### Films that contain tungsten, calculated density of states near the Fermi level and mean nearest-neighbour distance

We ran PBEsol calculations in VASP for 16 films that contain tungsten and report their density of states near the Fermi level and mean nearest-neighbour distance in the following table.

| crystal | crystal structure | film | DOS within 0.2 eV of the Fermi level (states/eV per atom) | mean nearest-neighbour distance (Å) |
|---|---|---|---|---|
| In3W(111) | – | 9 Å, W at the surface | 1.328 | 2.818 |
| TaW2Mo(010) | Cmm2 | 9.0 Å | 0.700 | 2.702 |
| AgW2(001) | Fmmm | 20.8 Å | 0.751 | 2.695 |
| Ti2TaW3(11-20) | P3m1 | 6.7 Å | 1.248 | 2.668 |
| TiAl5AgW2(010) | Fmm2 | 13.5 Å | 0.703 | 2.617 |
| RuWMo(001) | – | 13 Å, Ru at the surface | 1.156 | 2.609 |
| W5Si5Ge3Sn2(100) | – | 8 Å, Sn at the surface | 0.532 | 2.592 |
| WSi2(001) | I4/mmm | 15.7 Å | 0.365 | 2.568 |
| VWSi4(100) | Cmmm | 11.2 Å | 0.667 | 2.525 |
| WMo6(110) | C2/m | 4.3 Å | 1.216 | 2.457 |
| Ni4W(110) | I4/m | 4.0 Å | 1.224 | 2.440 |
| W2MoN3(11-20) | P-6m2 | 8.5 Å | 0.530 | 2.104 |
| WMoO4(010) | Cmmm | 10.5 Å | 0.361 | 1.943 |
| VWCN(11-20) | R3m | 6.0 Å | 0.512 | 1.941 |
| AlWN2(11-20) | P3m1 | 4.5 Å | 0.249 | 1.867 |
| WMoO5(010) | Amm2 | 5.6 Å | 0.266 | 1.856 |

Of all entries, In3W(111) has the largest mean nearest-neighbour distance (2.818 Å), while WMoO5(010) has the smallest (1.856 Å). As a rule, the mean nearest-neighbour distance tends to be larger where the density of states near the Fermi level is higher. Compare Ni4W(110) and TaW2Mo(010): Ni4W(110) has a higher density of states near the Fermi level, 1.224 states/eV per atom against 0.700 states/eV per atom, and still its mean nearest-neighbour distance of 2.440 Å is smaller than the 2.702 Å of TaW2Mo(010). Comparing WMo6(110) with TiAl5AgW2(010) gives another case of this kind. The density of states near the Fermi level is higher for WMo6(110), 1.216 states/eV per atom against 0.703 states/eV per atom for TiAl5AgW2(010), but the mean nearest-neighbour distance of WMo6(110), at 2.457 Å, is smaller than the 2.617 Å found for TiAl5AgW2(010). Compare WSi2(001) (density of states near the Fermi level 0.365 states/eV per atom, mean nearest-neighbour distance 2.568 Å) with WMoO4(010) (density of states near the Fermi level 0.361 states/eV per atom, mean nearest-neighbour distance 1.943 Å): close in the first, clearly apart in the second.